Below are the ionisation energy, band gap and electron affinity of 11 films with (001) faces. They were calculated with PBE. The program was CP2K. The geometries come from an earlier relaxation with r2SCAN, a separate method.

```
crystal,crystal structure,film,ionisation energy (eV),band gap (eV),electron affinity (eV)
Ag4WO4(001),I4/mmm,7.3 Å,5.05,0.157,4.897
YN(001),rock salt,12.3 Å,3.17,0.199,2.968
Sc2AlN3(001),C2/m,11.8 Å,3.55,0.814,2.738
SnO2(001),Pbcn,5.3 Å,7.16,0.899,6.260
GeSnO4(001),I4_1/a,5.4 Å,7.65,1.465,6.183
Mg4Zn3O7(001),C2/m,13.4 Å,5.53,1.783,3.752
CsI3(001),Pnma,15.7 Å,5.76,1.882,3.881
HfO2(001),Pnma,13.0 Å,7.88,3.714,4.163
Li2TiF6(001),P4_2/mnm,9.1 Å,8.35,4.616,3.735
RbCl(001),rock salt,16.7 Å,6.01,4.805,1.204
NaBF4(001),Cmcm,6.9 Å,9.23,7.838,1.388
```

NaBF4(001) has the largest band gap in the table, at 7.838 eV. Ag4WO4(001) has the smallest, at 0.157 eV. In most cases, the crystal with the higher ionisation energy also has the larger band gap. Compare SnO2(001) with Mg4Zn3O7(001). The ionisation energy is higher for SnO2(001) (7.16 eV against 5.53 eV). The band gap is smaller for SnO2(001) (0.899 eV against 1.783 eV). This runs against the tendency.